For 8 crystals of space group R-3 we have calculated the band gap and lattice parameter a with revTPSS, and the runs were done in VASP. The results are tabulated below. Unlike the other columns, the mean atomic mass is not a computed quantity but follows from the formula.

| crystal | band gap (eV) | a (Å) | mean atomic mass (u) |
|---|---|---|---|
| Li2TaNbO6 | 2.76 | 5.2040 | 38.37 |
| LiBiO3 | 1.28 | 5.4879 | 52.78 |
| LiPtF6 | 0.00 | 5.0880 | 39.50 |
| LaScB2S6 | 2.09 | 6.1525 | 39.78 |
| Li2TaVO6 | 1.45 | 5.0556 | 34.18 |
| Ba2TaBiO6 | 2.53 | 6.1157 | 76.06 |
| Li2TaAsO6 | 2.86 | 5.0291 | 36.57 |
| AlGaF6 | 6.41 | 4.9367 | 26.34 |

The largest lattice parameter a in the table belongs to LaScB2S6 (6.1525 Å), and the smallest to AlGaF6 (4.9367 Å). Mean atomic mass and lattice parameter a broadly go together here: a higher mean atomic mass usually comes with a larger lattice parameter a. Compare LiBiO3 and LaScB2S6. Although LiBiO3 has the higher mean atomic mass (52.78 u, with 39.78 u for LaScB2S6), its lattice parameter a is smaller, at 5.4879 Å against 6.1525 Å. Mean lattice parameter a: 5.1729 Å for the 5 crystals that contain lithium, 5.7350 Å for all the others.